For 8 crystals that contain silicon, the band gaps were calculated with B3PW91, using VASP, and are collected in the table that follows. Before these calculations, the structures were relaxed with a different method, r2SCAN+D3(BJ). The mean atomic mass requires no calculation of the kind described above, since it is fixed by the formula.

```
crystal  structure  band gap (eV)  mean atomic mass (u)
SiTe2         Ibam          1.250                    94
Si4TeS7         P1          3.470                    39
SiS2          Ibam          4.247                    31
SiTeS         Ima2          2.220                    63
SiO2     CdI2 type          8.718                    20
Si2Te3S         P1          1.939                    79
SiS2     CdI2 type          2.642                    31
SiSe2    CdI2 type          1.504                    62
```

The band gap ranges from 1.250 eV for SiTe2 to 8.718 eV for SiO2. In most cases, the crystals whose mean atomic mass is higher are those whose band gap is smaller.

One exception is Si4TeS7. Its mean atomic mass of 39 u exceeds the 31 u of SiS2 (CdI2 type), while its band gap, at 3.470 eV, is larger than that of SiS2 (CdI2 type), at 2.642 eV. Grouping the table, we obtain a mean band gap of 2.220 eV for the 4 crystals that contain tellurium and of 4.278 eV for all others.